### Results for beryllium-doped crystals: gap between filled and empty levels and substitution energy

Listed below are 10 beryllium-doped crystals together with their gap between filled and empty levels and substitution energy, as obtained from calculations with r2SCAN in the unnamed code.

```
crystal  crystal structure                      defect  gap between filled and empty levels (eV)  substitution energy (eV)
MgSiP2               I-42d  Be-doped, cell of 40 atoms                                       1.6                       1.0
GeTe                   R3m  Be-doped, cell of 32 atoms                                       0.6                      −0.1
PbSe             rock salt  Be-doped, cell of 32 atoms                                       0.7                       0.4
ZnTe           zinc blende  Be-doped, cell of 32 atoms                                       1.9                       0.3
InCuSe2              I-42d  Be-doped, cell of 32 atoms                                       0.0                       0.2
GaAs                  Pa-3  Be-doped, cell of 64 atoms                                       0.0                       0.5
SiO2                P3_221  Be-doped, cell of 27 atoms                                       0.8                       6.6
GaCuSe2              I-42d  Be-doped, cell of 40 atoms                                       0.0                       0.0
ZnS                 P6_3mc  Be-doped, cell of 32 atoms                                       2.9                      −0.3
BSb            zinc blende  Be-doped, cell of 32 atoms                                       0.0                      −0.2
```

Comparing the columns for gap between filled and empty levels and substitution energy reveals no consistent trend.